# Crystals of space group C2/m: calculated volume per atom, Debye temperature, longitudinal speed of sound and Poisson's ratio

Here we compare 9 crystals of space group C2/m in terms of their volume per atom, Debye temperature, longitudinal speed of sound and Poisson's ratio. The values were computed with PET-MAD-S 1.6, using UPET 0.3.1.

```
crystal	volume per atom (Å³)	elastic Debye temperature (K)	longitudinal speed of sound (km/s)	Poisson's ratio
HfTiN2	10.7	567.10	6.51	0.245
HfNb3N4	11.2	652.98	7.41	0.222
Zr2HfN3	12.0	543.78	6.46	0.242
Sn2Pb2Te3Se	32.5	179.87	3.11	0.276
AlGaS3	19.0	443.49	6.36	0.270
Mg5Al2	21.1	425.17	6.36	0.275
MgPtSe2	21.0	229.67	3.75	0.327
Zr3HfN4	12.0	557.02	6.63	0.242
ZrNb3N4	11.2	540.00	6.95	0.313
```

The volume per atom spans a range from 10.7 Å³ for HfTiN2 to 32.5 Å³ for Sn2Pb2Te3Se. The volume per atom and the Debye temperature broadly run against each other: where the volume per atom is larger, the Debye temperature is usually lower. A counterexample is provided by Zr3HfN4 and ZrNb3N4. With a volume per atom of 12.0 Å³, Zr3HfN4 lies above ZrNb3N4 at 11.2 Å³, but its Debye temperature, at 557.02 K, is higher than the 540.00 K found for ZrNb3N4. Averaged over the 5 crystals that contain nitrogen, the volume per atom is 11.4 Å³, compared with 23.4 Å³ for the remaining ones.